## Calculated mean nearest-neighbour distance and density of crystals of four elements

The mean nearest-neighbour distance and density of 14 crystals of four elements in this table come from PBEsol calculations in the unnamed code.

| crystal | structure | mean nearest-neighbour distance (Å) | density (g/cm³) |
|---|---|---|---|
| TiSiSn2O8 | P3m1 | 1.7375 | 2.51 |
| SiGeSnN4 | Pm | 1.8195 | 5.07 |
| Mg2CdCo3O6 | R3 | 1.9652 | 4.95 |
| ScNi6C2S2 | Pm | 1.9719 | 5.75 |
| SrCaRuO4 | I4mm | 2.0578 | 5.44 |
| KLaRuO4 | I4mm | 2.0848 | 6.15 |
| SrNiS2O | Cmcm | 2.2018 | 4.55 |
| Sc2Al2SnC2 | R3m | 2.2105 | 3.97 |
| YSc2In3N6 | P4mm | 2.2621 | 6.75 |
| TiNb2Co7Mo3 | R3m | 2.4571 | 9.47 |
| W2MoSiGe5 | C2 | 2.6069 | 10.79 |
| Si3GeSn2Sb8 | Pm | 2.6562 | 5.38 |
| ZnCdSi2Bi4 | I-4 | 2.7131 | 7.03 |
| CaCuAuSn2 | P1 | 2.7252 | 7.99 |

Where the mean nearest-neighbour distance is larger, the density is usually higher too. An exception: Sc2Al2SnC2 has a larger mean nearest-neighbour distance than ScNi6C2S2 (2.2105 Å against 1.9719 Å), while its density is lower (3.97 g/cm³ against 5.75 g/cm³). CaCuAuSn2 has the largest mean nearest-neighbour distance in the table, 2.7252 Å, and TiSiSn2O8 the smallest, 1.7375 Å. Whether each of these crystals can be made is beyond what these calculations show. Some are known only on paper.